Calculations with revPBE in SIESTA supply the density of states near the Fermi level and work function of the 12 films that contain germanium shown below. These calculations start from structures that had been relaxed with PBE.

```
crystal	crystal structure	film	DOS within 0.2 eV of the Fermi level (states/eV per atom)	work function (eV)
Si2GeC(11-20)	R3m	5.2 Å	0.318	4.595
Pd2SiGe(100)	Pmn2_1	3.5 Å	0.424	4.589
NiPtSiGe(110)	P4mm	9.5 Å	0.260	4.536
NiIrGe2(100)	Pmn2_1	7.3 Å	0.596	4.337
WSiGe(010)	Pmmn	12.1 Å	0.640	4.313
ZrTiGe2(11-20)	R-3m	3.8 Å	0.898	4.004
Ni2SiGe(010)	Pmc2_1	11.5 Å	0.504	3.921
LaIrGe3(100)	I4mm	8.9 Å	0.442	3.841
BaScSiGe(010)	–	8 Å, Ge at the surface	0.902	2.472
Ba2Sc2AlSi2Ge(010)	–	8 Å, Al at the surface	0.850	2.415
Ba2Sc2Si2GeSn(010)	–	8 Å, Sn at the surface	0.749	2.193
Ba2Sc2Si2GePb(010)	–	8 Å, Pb at the surface	0.744	2.133
```

As a rule, the work function and the density of states near the Fermi level move in opposite directions in this table, although individual crystals may depart from this. An exception is found in WSiGe(010) and LaIrGe3(100). The work function of WSiGe(010) is larger (4.313 eV against 3.841 eV), but its density of states near the Fermi level, at 0.640 states/eV per atom, is higher than that of LaIrGe3(100), at 0.442 states/eV per atom. Of the crystals in the table, Si2GeC(11-20) has the largest work function, at 4.595 eV, and Ba2Sc2Si2GePb(010) the smallest, at 2.133 eV. Of the crystals listed, 4 contain scandium. Their mean work function is 2.303 eV, compared with 4.267 eV for the others.